The following table gives the degree of spin polarisation near the Fermi level, maximum atomic spin moment, density of states near the Fermi level and mean nearest-neighbour distance for 10 crystals that contain titanium. The values are results of r2SCAN+rVV10 calculations run in the unnamed plane-wave code.

```
crystal     structure  degree of spin polarisation (%)  max. spin moment of an atom (μB)  DOS within 0.2 eV of the Fermi level (states/eV per atom)  mean nearest-neighbour distance (Å)
ScTi2BiO6          R3                             97.8                              0.67                                                       0.28                                2.047
Sr2TiFeO6      P4/mmm                             44.0                              3.08                                                       0.09                                2.067
TiFePb2O6      P4/mmm                             55.7                              3.14                                                       0.09                                2.082
Ti2MnSe2S4       P3m1                              5.9                              3.09                                                       0.13                                2.421
Ti2CrSe2S4       P3m1                             58.1                              2.53                                                       0.32                                2.426
TiCo           P4/nmm                             25.3                              1.70                                                       0.63                                2.536
TiCo        CsCl type                             67.6                              1.39                                                       0.61                                2.580
TiAl2Co        I4/mmm                             54.6                              0.72                                                       0.57                                2.606
TiMnRh2       Heusler                             19.5                              3.97                                                       0.28                                2.642
TiAl2Ir        I4/mmm                             78.2                              0.98                                                       0.60                                2.660
```

The maximum atomic spin moment ranges from 0.67 μB for ScTi2BiO6 to 3.97 μB for TiMnRh2. As a rule, though not without exceptions, a higher degree of spin polarisation near the Fermi level is accompanied by a smaller maximum atomic spin moment.

The trend does not hold for all pairs. The degree of spin polarisation near the Fermi level of TiFePb2O6 is higher than that of TiCo (P4/nmm) (55.7 % against 25.3 %), but its maximum atomic spin moment is larger (3.14 μB against 1.70 μB). Taken as a group, the 3 crystals that contain cobalt have a mean maximum atomic spin moment of 1.27 μB, against 2.49 μB for the rest of the table.